The elastic constant C33, elastic constant C44 and shear modulus given here for 14 crystals that contain manganese are calculated values (PET-OMat-S, UPET). The mean atomic mass is not a calculated result but follows directly from the chemical formula.

```
crystal     structure  mean atomic mass (u)  C33 (GPa)  C44 (GPa)  shear modulus (GPa)
MnFe5CoNi      P4/mmm                 56.47        207        111                73.30
Mn2Al2GaSi       P4mm                 43.61        260         48                60.45
Mn3Ni3Sn2        P4mm                 72.29        170         83                60.27
MnCoNi           I4mm                 57.52        188        159               108.17
MnPdBiSb         P3m1                123.02        108         31                25.01
Mn2Fe2Ni         I4mm                 56.05        144        102                58.26
MnFe6NiPt2       P4mm                 83.89        170         96                62.77
MgMnC2O6          R-3                 19.93        122         44                52.44
Mn2CdNi        P4/mmm                 70.24        130         71                43.18
Mn2Co5Pt       P4/mmm                 74.95        226        159               118.70
Mn2Co3Ni2        I4mm                 57.72        171        139                95.55
Mn2Fe3Co         P3m1                 56.06        363        100               116.40
MnCrCd2Pt2        R3m                120.32        133         19                16.64
MnNi4          I4/mmm                 57.94        226        133                93.60
```

For most pairs of crystals in the table, the one with the higher shear modulus also has the higher elastic constant C44. Although the shear modulus of Mn2Fe3Co (116.40 GPa) is higher than that of MnNi4 (93.60 GPa), the elastic constant C44 of Mn2Fe3Co (100 GPa) is lower than that of MnNi4 (133 GPa). Mn2Al2GaSi and Mn2Fe2Ni also depart from the trend. Mn2Al2GaSi has the higher shear modulus (60.45 GPa against 58.26 GPa) but the lower elastic constant C44 (48 GPa against 102 GPa).